Calculated values of densities of states near the Fermi level are given for 10 crystals of space group Pnma. The calculations used LDA in VASP. Structures come from an earlier relaxation with PBEsol. Mean atomic masses are given for reference and follow from the formulae.

| crystal | mean atomic mass (u) | DOS within 0.2 eV of the Fermi level (states/eV per atom) |
|---|---|---|
| TiSe | 63.42 | 0.556 |
| RhGe | 87.77 | 0.449 |
| ZrPb | 149.21 | 0.342 |
| TiSi | 37.98 | 0.302 |
| NiSn | 88.70 | 0.285 |
| NiGe | 65.66 | 0.276 |
| ZrSi | 59.65 | 0.260 |
| NiSi | 43.39 | 0.255 |
| PdGe | 89.53 | 0.255 |
| PtSi | 111.58 | 0.234 |

The density of states near the Fermi level of TiSe is the highest in the table, at 0.556 states/eV per atom, and that of PtSi the lowest, at 0.234 states/eV per atom. In this table the density of states near the Fermi level and the mean atomic mass show no clear relation. The 4 crystals that contain silicon have a mean density of states near the Fermi level of 0.263 states/eV per atom, against 0.361 states/eV per atom for the others.